## Crystals of space group R3m that contain silicon: calculated formation energy and elastic constant C44

The table below lists the formation energy and elastic constant C44 of 10 crystals of space group R3m that contain silicon. All values were calculated with PET-OMat-S in UPET 0.3.1.

| crystal | formation energy (eV/atom) | C44 (GPa) |
|---|---|---|
| Si3Sn5 | 0.1462 | 26 |
| Si2Ge5C3 | 0.4694 | 53 |
| MoSiC2 | 0.2546 | 57 |
| Ti2Si3C5 | -0.1559 | 52 |
| HfTiSi | -0.1831 | 80 |
| Si3Ge5Sn2 | 0.0842 | 33 |
| Y2Pt2SiTe | -1.0699 | 34 |
| CoNiRu2Si8 | -0.3532 | 48 |
| SiGePb2 | 0.3548 | 22 |
| TiSi4C5 | -0.1851 | 78 |

At the two ends of the range in elastic constant C44 are HfTiSi, with 80 GPa, and SiGePb2, with 22 GPa. The elastic constant C44 does not follow the formation energy in any obvious way here. The 3 crystals that contain titanium have a mean elastic constant C44 of 70 GPa, compared with 39 GPa for the remaining crystals.